The table lists the mean nearest-neighbour distance and density of states near the Fermi level of 13 crystals that contain copper, calculated with PBE in GPAW 26.7.0.

| crystal | structure | mean nearest-neighbour distance (Å) | DOS within 0.2 eV of the Fermi level (states/eV per atom) |
|---|---|---|---|
| Cu2AgPd3Sn2 | Pm | 2.747 | 0.382 |
| Li2CuS2 | P-4m2 | 2.381 | 0.604 |
| GaNiCuPd | F-43m | 2.572 | 0.545 |
| NiCuAgBi | F-43m | 2.825 | 0.357 |
| TaCu2 | cubic Laves | 2.593 | 1.819 |
| Al4NiCu2Ir | Pmmm | 2.559 | 0.336 |
| AlCoCu2 | P2/m | 2.482 | 0.566 |
| Cu3SiTe | Pmmm | 2.427 | 0.464 |
| Co2Cu4PdPt | P4mm | 2.560 | 0.729 |
| InCuAu | Imma | 2.760 | 0.350 |
| TiGaCu6 | P4/mmm | 2.609 | 0.618 |
| MgCuAs | P4/nmm | 2.611 | 0.067 |
| Cu3Pt7 | C2 | 2.703 | 1.204 |

The density of states near the Fermi level ranges from 0.067 states/eV per atom for MgCuAs to 1.819 states/eV per atom for TaCu2. The density of states near the Fermi level does not follow the mean nearest-neighbour distance in any clear way here. TaCu2 and TiGaCu6 have nearly the same mean nearest-neighbour distance, 2.593 Å and 2.609 Å, but clearly different values of density of states near the Fermi level, 1.819 states/eV per atom and 0.618 states/eV per atom.